We calculated the distance to the site's neighbours, change in volume per atom and substitution energy of 8 magnesium-doped crystals with PET-OMat-S, using UPET 0.3.1. The results are summarized in the table.

```
crystal    crystal structure                                                                 defect  mean distance to neighbours (Å)  change in volume (%)  substitution energy (eV)
GaN                   Cmc2_1  Mg-doped, −1.2% biaxial strain in the (11-20) plane, cell of 32 atoms                            2.035                  0.68                      0.37
LiNbO3                   R-3                                             Mg-doped, cell of 40 atoms                            2.145                 −1.32                     −1.19
Al2GaInN4              P-42m                                             Mg-doped, cell of 32 atoms                            2.062                 −0.97                     −0.78
Si6GeSn5                P3m1                                             Mg-doped, cell of 36 atoms                            2.652                  0.01                      1.06
Sc2InN3                P-3m1     Mg-doped, +3% biaxial strain in the (0001) plane, cell of 24 atoms                            2.325                 −0.99                     −1.46
AlF3               ReO3 type                                             Mg-doped, cell of 32 atoms                            1.956                  0.70                      3.28
CdPd5Se               P4/mmm                                             Mg-doped, cell of 28 atoms                            2.844                 −0.64                     −0.91
TiSi2                   Fddd                                             Mg-doped, cell of 36 atoms                            2.772                  1.30                      2.90
```

In this table, the distance to the site's neighbours and the substitution energy show no clear relation to each other. At 2.844 Å, the distance to the site's neighbours of Mg-doped CdPd5Se is the largest in the set. At the other end is Mg-doped AlF3, with 1.956 Å. On average, the distance to the site's neighbours is 2.141 Å for the 3 crystals that contain nitrogen, and 2.474 Å for the rest. The defects here carry no charge, and the energies assume exchange of atoms with the pure elements.